## Calculated ionisation energy and mean nearest-neighbour distance for films that contain zirconium

We calculated ionisation energy and mean nearest-neighbour distance for 9 films that contain zirconium. The method was r2SCAN, and the program was the unnamed code.

```
crystal             crystal structure                     film  ionisation energy (eV)  mean nearest-neighbour distance (Å)
ZrCoBi(110)              half-Heusler                    6.6 Å                   4.004                               2.5774
ZrSeO(001)                      P2_13                   11.6 Å                   4.737                               2.2266
ZrSO(100)                      P4/nmm                   10.7 Å                   6.165                               2.3084
Sr2ZrSnO6(100)                 P4/mbm                    8.7 Å                   6.211                               2.1090
Zr2Ge4SeO11(10-11)                  –  12 Å, Se at the surface                   6.391                               1.8980
ZrTi3O8(010)                     Cmmm                    9.8 Å                   7.360                               1.9114
ZrGeO4(010)                      Cmmm                   16.7 Å                   7.437                               1.9287
ZrO2(100)                      Pca2_1                   10.5 Å                   7.591                               2.0314
ScZrTaO6(100)                  P4_2nm                    4.8 Å                   8.013                               1.9152
```

Of all entries, ZrCoBi(110) has the largest mean nearest-neighbour distance (2.5774 Å). Zr2Ge4SeO11(10-11) has the smallest (1.8980 Å). On the whole, the mean nearest-neighbour distance drops as the ionisation energy rises. The tendency does not hold for ZrO2(100) and Zr2Ge4SeO11(10-11). ZrO2(100) has a higher ionisation energy (7.591 eV vs. 6.391 eV). Its mean nearest-neighbour distance is nonetheless larger (2.0314 Å vs. 1.8980 Å).